For 12 crystals that contain aluminium, the elastic constant C33, Young's modulus, elastic constant C12 and formation energy were calculated with PET-OMat-S, using UPET, and are collected in the table that follows.

```
crystal     structure  C33 (GPa)  Young's modulus (GPa)  C12 (GPa)  formation energy (eV/atom)
VAlC2            R-3m        446                 385.72      80.85                       -0.02
AlNiPt           P3m1        334                 159.96     129.52                       -0.45
Al4GaIr5       P4/mmm        295                 233.40     178.60                       -0.84
Al2PN            R-3m        291                 143.66     116.48                       -0.48
TiAl6W         P4/mmm        255                 198.02     110.70                       -0.28
NbAl10Mo         P312        229                 212.77      47.41                       -0.23
Al2CoPt        P4/mmm        212                 124.06     169.31                       -0.77
Al3NiCuRh        P4mm        194                 182.26     120.94                       -0.65
Al4Ni5Cu       P4/mmm        191                 151.72     150.97                       -0.53
Al6Co2Ni        P-3m1        166                 113.59      83.24                       -0.35
TiAlCu           I4mm        162                 155.53      92.21                       -0.30
AlIn3BiAs3        R3m         83                  48.41      28.61                       -0.14
```

A general tendency may be observed here: the higher the formation energy, the lower, as a rule, the elastic constant C12. One exception is TiAl6W. Its formation energy of -0.28 eV/atom exceeds the -0.35 eV/atom of Al6Co2Ni, while its elastic constant C12, at 110.70 GPa, is higher than that of Al6Co2Ni, at 83.24 GPa.